# Calculated formation energy, mean nearest-neighbour distance and density of crystals of three elements

The table lists 12 crystals of three elements with their formation energy, mean nearest-neighbour distance and density. We calculate all values with r2SCAN in VASP 6.6.1.

```
crystal   structure  formation energy (eV/atom)  mean nearest-neighbour distance (Å)  density (g/cm³)
Ge7Pb3C2         Cm                      0.5770                                2.302            6.996
SiGe2Sn       I-42d                      0.0388                                2.468            4.920
Cu3BiTe4      I-42m                     -0.1012                                2.609            6.595
Au3SbO4       P-43n                     -0.2142                                2.093           10.428
MgAs3P           Pc                     -0.3108                                2.401            4.136
K2SnAs2        Ibam                     -0.5426                                2.933            3.390
ThReB4         Cmmm                     -0.5824                                2.030           11.434
ThZnIr        P-62m                     -0.8177                                2.796           13.236
ScAlP2       P4/mmm                     -0.9404                                2.592            3.133
MgZnSe2        P3m1                     -1.1402                                2.486            4.196
Zr5Se3S          Cm                     -1.3286                                2.715            6.141
ZnSO4         F-43m                     -1.5219                                1.534            2.279
```

Compare the mean nearest-neighbour distance with the formation energy. No clear trend links them in this set. ZnSO4 shows the smallest mean nearest-neighbour distance, 1.534 Å. K2SnAs2 shows the largest, 2.933 Å.